We calculated the lattice parameter c and volume per atom of 7 crystals of space group I4_1/a with SevenNet-0+D3(BJ), using SevenNet, and the results are collected in the following table. The values of the mean atomic mass derive from the formula of each crystal, not from the calculations.

```
crystal,mean atomic mass (u),c (Å),volume per atom (Å³)
BaWS4,75,15.655,27.5
ZrHfSe4,98,13.125,23.0
ZrHfS4,66,12.604,20.1
AgReO4,60,11.816,14.4
ZrHfO4,56,10.423,11.3
ScVO4,27,10.643,10.6
SnSiO4,35,10.654,9.9
```

Crystals with a higher mean atomic mass tend to have a larger volume per atom as well. One departure from the trend involves ZrHfSe4 and BaWS4: ZrHfSe4 has the higher mean atomic mass of the two (98 u versus 75 u) but the smaller volume per atom (23.0 Å³ versus 27.5 Å³).

Along the series ZrHfO4 11.3 Å³, ZrHfS4 20.1 Å³, ZrHfSe4 23.0 Å³, in which a single element is replaced by its heavier congener, the volume per atom rises monotonically. Averaged over the 4 crystals that contain oxygen, the volume per atom is 11.6 Å³, and over the others 23.5 Å³.